### Calculated shear modulus, effective hole mass, bulk modulus and Poisson's ratio of crystals of four elements

Calculations with BEEF-vdW in VASP supply the shear modulus, effective hole mass, bulk modulus and Poisson's ratio of the 13 crystals of four elements shown below.

\begin{tabular}{lrrrrr}
\hline
crystal & structure & shear modulus (GPa) & hole mass (mₑ) & bulk modulus (GPa) & Poisson's ratio \\
\hline
AgHgSCl & Pmma & 4.94 & 2.00 & 20.24 & 0.3873 \\
Ti4Pd3PtGe4 & P-43m & 45.30 & 0.82 & 128.18 & 0.3419 \\
Mg2AlAgSe4 & I-42m & 16.77 & 1.67 & 46.27 & 0.3383 \\
Ti4PdPt3Ge4 & P-43m & 50.71 & 0.71 & 136.99 & 0.3352 \\
MgSn3C4N8 & R-3m & 23.91 & 0.59 & 62.83 & 0.3311 \\
Sr2Sb2S3O2 & C2/m & 19.52 & 0.58 & 43.04 & 0.3030 \\
TiZn2GeO6 & R3 & 83.46 & 2.63 & 170.79 & 0.2899 \\
CaBiAsO6 & P312 & 45.87 & 4.11 & 90.64 & 0.2835 \\
NbAlPb2O6 & Fm-3m & 86.89 & 0.48 & 166.72 & 0.2780 \\
MgSnPbS3 & P3m1 & 29.64 & 0.25 & 56.82 & 0.2778 \\
BaYSe2F & P4/mmm & 30.21 & 0.49 & 52.56 & 0.2588 \\
Mg2Al2Te2S3 & P-3m1 & 13.68 & 0.44 & 22.92 & 0.2511 \\
GaBAsP & R3m & 70.10 & 0.21 & 91.32 & 0.1944 \\
\hline
\end{tabular}

The Poisson's ratio generally increases with the effective hole mass. Where the effective hole mass is larger, the Poisson's ratio is for the most part higher too. An exception is found in CaBiAsO6 and Ti4Pd3PtGe4. The effective hole mass of CaBiAsO6 is larger (4.11 mₑ against 0.82 mₑ), but its Poisson's ratio, at 0.2835, is lower than that of Ti4Pd3PtGe4, at 0.3419. An additional case of this kind is given by TiZn2GeO6 and Ti4PdPt3Ge4, for which the larger effective hole mass belongs to TiZn2GeO6 (2.63 mₑ, compared with 0.71 mₑ for Ti4PdPt3Ge4), whereas the Poisson's ratio of TiZn2GeO6 is lower (0.2899, compared with 0.3352). Averaged over the 4 crystals that contain oxygen, the effective hole mass amounts to 1.95 mₑ. For the others, the average is 0.80 mₑ.